### Notes on volume per atom and elastic constant C12 of crystals that contain aluminium

Below are the volume per atom and elastic constant C12 for 9 crystals that contain aluminium. All values are my own calculations, done with MACE-MPA-0 in MACE.

```
crystal	volume per atom (Å³)	C12 (GPa)
EuAl2GaAs (P3m1)	22.9	32.10
AlGaS3 (R-3c)	18.7	73.55
Nb6AlPt (Pm-3)	17.6	108.45
Al3Ge (P6_3/mmc)	17.0	56.97
NbAl10W (P312)	15.4	92.30
AlCo2Ru (Heusler)	12.5	248.71
Al4Ni5Cu (P4/mmm)	11.9	155.75
ScAl5N6 (P3m1)	11.3	125.05
Al4CoCuO8 (F-43m)	9.8	143.27
```

On the whole, the volume per atom is smaller where the elastic constant C12 is higher. An exception is AlCo2Ru: its elastic constant C12 is higher than that of ScAl5N6 (248.71 GPa against 125.05 GPa), yet its volume per atom is larger (12.5 Å³ against 11.3 Å³). The volume per atom ranges from 9.8 Å³ for Al4CoCuO8 to 22.9 Å³ for EuAl2GaAs.